The following table gives the maximum gap near the Fermi level and maximum atomic spin moment for 7 point defects in crystals that contain germanium. The values are results of r2SCAN+D3(BJ)-ATM calculations run in the unnamed plane-wave code. All calculations used structures that had previously been relaxed with r2SCAN.

| crystal | crystal structure | defect | max. gap near the Fermi level (eV) | max. spin moment of an atom (μB) |
|---|---|---|---|---|
| CaTiGeO5 | C2/c | V-doped, cell of 32 atoms | 1.7 | 0.84 |
| Al2Ga2GeO8 | C2/m | Ga vacancy, cell of 25 atoms | 2.8 | 0.72 |
| SiGe3O8 | P2/m | Ge vacancy (site 2 of 2), cell of 47 atoms | 2.7 | 0.66 |
| ZnGeN2 | Pna2_1 | Cu-doped, cell of 32 atoms | 1.4 | 0.56 |
| SiGe5N8 | I-4 | N interstitial, cell of 29 atoms | 0.8 | 0.23 |
| Mg2HfGeO6 | R3 | Bi-doped, cell of 40 atoms | 2.6 | 0.18 |
| Th2SiGeO8 | I-4m2 | In-doped, cell of 48 atoms | 4.8 | 0.05 |

No clear relation between maximum atomic spin moment and maximum gap near the Fermi level can be seen in this table. The maximum gap near the Fermi level ranges from 0.8 eV for the N interstitial in SiGe5N8 to 4.8 eV for In-doped Th2SiGeO8.